The following table gathers calculated values of the change in volume per atom, maximum atomic spin moment and distance to the site's neighbours for 9 point defects in crystals that contain tungsten. All of them come from PBE calculations carried out in VASP 6.6.1.

```
crystal   crystal structure                      defect  change in volume (%)  max. spin moment of an atom (μB)  mean distance to neighbours (Å)
W                       bcc                    12.5% Co                 -3.35                             1.375                            2.728
Al5CuWMo             P4/mmm  Co-doped, cell of 32 atoms                 -0.19                             1.656                            2.702
Ni3W4                  Fmm2                      25% Mn                 -4.31                             2.498                            2.654
WSiGe                  Amm2                      25% Mn                 -2.17                             1.035                            2.651
TaCo6W                P-6m2                    5.56% Ni                  0.27                             0.501                            2.556
Ca2WMoO8                I-4   Y-doped, cell of 24 atoms                 -2.32                             0.334                            2.397
Li2HfWO6                 R3  Pt-doped, cell of 40 atoms                  2.18                             0.742                            2.176
HgWTeO6             P-42_1m   V-doped, cell of 36 atoms                  4.29                             0.737                            1.835
WMoO6                  P4mm                     4.17% N                  0.16                             0.390                            1.803
```

Of the crystals in the table, Ni3W4 with 25% Mn has the largest maximum atomic spin moment, at 2.498 μB, and Y-doped Ca2WMoO8 the smallest, at 0.334 μB. Crystals with a larger distance to the site's neighbours mostly show a larger maximum atomic spin moment too, even if a few do not follow this pattern. A counterexample is provided by W with 12.5% Co and Ni3W4 with 25% Mn. With a distance to the site's neighbours of 2.728 Å, W with 12.5% Co lies above Ni3W4 with 25% Mn at 2.654 Å, but its maximum atomic spin moment, at 1.375 μB, is smaller than the 2.498 μB found for Ni3W4 with 25% Mn. A useful split is between the 4 crystals that contain oxygen and the others. The mean maximum atomic spin moment is 0.551 μB for the former and 1.413 μB for the latter. It is instructive to look at Ni3W4 with 25% Mn and WSiGe with 25% Mn. Their distance to the site's neighbours hardly differs (2.654 Å, 2.651 Å), but the maximum atomic spin moment of Ni3W4 with 25% Mn is 2.498 μB and that of WSiGe with 25% Mn is 1.035 μB.